Crystals of space group Amm2 that contain phosphorus and their calculated shear modulus and minimum optical phonon frequency

The shear modulus and minimum optical phonon frequency given here for 12 crystals of space group Amm2 that contain phosphorus were obtained by calculation, with PET-OMat-S as the method and UPET 0.3.1 as the code.

```
crystal     shear modulus (GPa)  min. optical phonon at Γ (cm⁻¹)
In4SbAs2P                    23                             31.0
In4SbAsP2                    26                             36.6
Al4SbAs2P                    35                             48.6
Ga4SbAs2P                    36                             43.4
Al8As5P3                     42                             76.0
Ti3Mn3InP                    54                             95.5
Al2B2AsP3                    68                            100.7
Mn3CoNi2P3                   76                            139.8
Mn2CrNi3P3                   79                            148.0
TaNb4P5                     119                             68.8
TaNb2P3                     121                            102.5
TaWMo2P4                    135                            114.1
```

The highest minimum optical phonon frequency in this set belongs to Mn2CrNi3P3 (148.0 cm⁻¹), and the lowest minimum optical phonon frequency belongs to In4SbAs2P (31.0 cm⁻¹). As a broad tendency, the crystals with a higher minimum optical phonon frequency are also the ones with a higher shear modulus, though not in every case. The comparison between Al2B2AsP3 and TaNb4P5 departs from this pattern, since Al2B2AsP3 has the higher minimum optical phonon frequency, 100.7 cm⁻¹ against 68.8 cm⁻¹, while its shear modulus is lower, 68 GPa against 119 GPa. The tendency is broken by Mn3CoNi2P3 and TaNb2P3 as well, since Mn3CoNi2P3 has the higher minimum optical phonon frequency (139.8 cm⁻¹ against 102.5 cm⁻¹) while its shear modulus, 76 GPa, is lower than the 121 GPa of TaNb2P3. Averaged over the 4 crystals that contain antimony, the minimum optical phonon frequency is 39.9 cm⁻¹. For the rest of the table the mean is 105.7 cm⁻¹. With one element stepping down its group through Al4SbAs2P 48.6 cm⁻¹, Ga4SbAs2P 43.4 cm⁻¹, In4SbAs2P 31.0 cm⁻¹, the minimum optical phonon frequency falls from each member to the next.